### Calculated density, formation energy and mean nearest-neighbour distance of crystals of three elements

For this exercise I calculated the density, formation energy and mean nearest-neighbour distance of 9 crystals of three elements with MACE-MPA-0+D3(BJ), running MACE 0.3.16, and collected the results in the table below. Only the mean atomic mass is not a calculated result here. The formula determines it.

\begin{tabular}{lrrrrr}
\hline
crystal & structure & density (g/cm³) & mean atomic mass (u) & formation energy (eV/atom) & mean nearest-neighbour distance (Å) \\
\hline
InAuSe2 & P-4m2 & 7.07 & 117.43 & -0.26 & 2.607 \\
GaInSb2 & Pmn2\_1 & 5.64 & 107.02 & -0.08 & 2.693 \\
HfSn2Se6 & C2/m & 6.48 & 98.86 & -0.70 & 2.696 \\
La2AsN & Imma & 6.56 & 91.69 & -1.29 & 2.779 \\
Zn2CdSe3 & P6\_3mc & 5.37 & 80.01 & -0.63 & 2.488 \\
TiSn3O8 & Immm & 6.19 & 44.33 & -2.23 & 2.011 \\
CaZn3O4 & Pmm2 & 4.70 & 37.53 & -1.91 & 2.021 \\
LiGaO2 & P4\_12\_12 & 3.97 & 27.17 & -2.21 & 1.871 \\
ScAlN2 & Pmn2\_1 & 3.55 & 24.99 & -1.64 & 1.942 \\
\hline
\end{tabular}

The highest density in the table belongs to InAuSe2 (7.07 g/cm³), the lowest to ScAlN2 (3.55 g/cm³). A higher mean atomic mass tends to come with a higher density here, although the pattern is not strict. There are exceptions, such as GaInSb2 and La2AsN: GaInSb2 has the higher mean atomic mass (107.02 u against 91.69 u), yet its density is lower (5.64 g/cm³ against 6.56 g/cm³). Although the atoms of GaInSb2 are heavier, it is the less dense of the two. Its volume per atom is 31.512 Å³, compared with 23.211 Å³ for La2AsN, and that extra room is the whole reason. I split the table into the 3 crystals that contain selenium and the remaining ones. Their mean densities are 6.31 g/cm³ and 5.10 g/cm³.